**Table of volume per atom and transverse speed of sound for crystals of space group P2/m**

We look at 10 crystals of space group P2/m in this table. The volume per atom and transverse speed of sound were calculated with PET-MAD-S 1.6, using UPET.

```
crystal	volume per atom (Å³)	transverse speed of sound (km/s)
V6CN5	8.682	4.473
ZrHfTiRuN4	10.683	3.682
Nb6CN5	10.956	3.438
YSc5N6	11.836	5.774
ScInN2	11.928	4.235
Ti4Si3Ge	14.854	2.861
TiTaRe2	15.677	2.268
AgAuPt2	16.189	1.608
Hf4Si3Ge	17.831	2.073
Zr4Si3Ge	18.786	2.452
```

Crystals with a higher transverse speed of sound tend to have a smaller volume per atom. Compare YSc5N6 with ZrHfTiRuN4. The transverse speed of sound is 5.774 km/s for YSc5N6 and 3.682 km/s for ZrHfTiRuN4. By the tendency, you would expect the opposite of what we find: the volume per atom of YSc5N6 is larger, 11.836 Å³ against 10.683 Å³.

Compare ScInN2 with Nb6CN5 as well. For ScInN2, the transverse speed of sound is higher: 4.235 km/s against 3.438 km/s. The volume per atom of ScInN2 is larger all the same, with 11.928 Å³ against 10.956 Å³. The 5 crystals that contain nitrogen have a mean transverse speed of sound of 4.320 km/s. For the others the mean is 2.252 km/s. Here is a group series: Ti4Si3Ge 2.861 km/s, Zr4Si3Ge 2.452 km/s, Hf4Si3Ge 2.073 km/s. Only one element is swapped, each time for the next one down. The transverse speed of sound decreases at each step. The highest transverse speed of sound belongs to YSc5N6 (5.774 km/s). The lowest transverse speed of sound belongs to AgAuPt2 (1.608 km/s).